This log entry collects the Debye temperature, bulk modulus and elastic constant C33 of 10 crystals of two elements, calculated at the HSE06 level in the unnamed plane-wave code. Mean atomic mass comes from the chemical formula, not from the calculations.

```
crystal,elastic Debye temperature (K),mean atomic mass (u),bulk modulus (GPa),C33 (GPa)
CdTe (R3m),163.6,120,39,68
MgS (wurtzite),375.4,28,59,86
SrO (NiAs type),396.7,52,89,239
Pd3Se2 (R32),254.1,95,94,152
TiAl (P4/mmm),610.4,37,122,193
Au4W (I4/m),180.0,194,189,215
Cr2Al (I4/mmm),682.4,44,206,309
TiO2 (rutile),827.7,27,241,541
TaN (WC type),637.6,97,373,913
VN (WC type),1103.8,32,385,1055
```

Crystals with a higher bulk modulus tend to have a higher elastic constant C33 as well, though not in every case. Not every pair follows the tendency. The bulk modulus of TiAl is higher than that of SrO (122 GPa versus 89 GPa), while its elastic constant C33 of 193 GPa is lower than the 239 GPa of SrO. Looking down the elastic constant C33 column, the values run from 68 GPa for CdTe to 1055 GPa for VN.